## Computed band gaps of crystals of two elements

The table lists the band gaps of 14 crystals of two elements, which we calculate with rVV10 in Quantum ESPRESSO 7.5. Before these calculations, we relax the crystal structures with r2SCAN+D3(BJ). Unlike the other columns, the mean atomic mass depends only on the formula.

| crystal | structure | band gap (eV) | mean atomic mass (u) |
|---|---|---|---|
| InSe | C2/m | 0.9 | 96.9 |
| InSe | P6_3/mmc | 0.3 | 96.9 |
| GeC | P6_3/mmc | 1.0 | 42.3 |
| AsI3 | R-3 | 2.1 | 113.9 |
| AgF2 | Pbca | 0.0 | 48.6 |
| AlSe | C2/m | 1.2 | 53.0 |
| BiSe | P-3m1 | 0.0 | 144.0 |
| SiC | P6_3/mmc | 1.1 | 20.0 |
| TaS2 | CdI2 type | 0.0 | 81.7 |
| GaSe | C2/m | 0.6 | 74.3 |
| SnC | P6_3/mmc | 0.0 | 65.4 |
| NbSe2 | P6_3/mmc | 0.0 | 83.6 |
| YCl3 | C2/m | 4.4 | 48.8 |
| MoSe2 | P6_3/mmc | 0.8 | 84.6 |

Stepping down the group, as in AlSe 1.2 eV, GaSe 0.6 eV, InSe (C2/m) 0.9 eV, gives no consistent change in the band gap. In this table, the mean atomic mass and the band gap show no clear relation. Despite a similar mean atomic mass, 48.6 u for AgF2 and 48.8 u for YCl3, the two differ clearly in the band gap: 0.0 eV against 4.4 eV.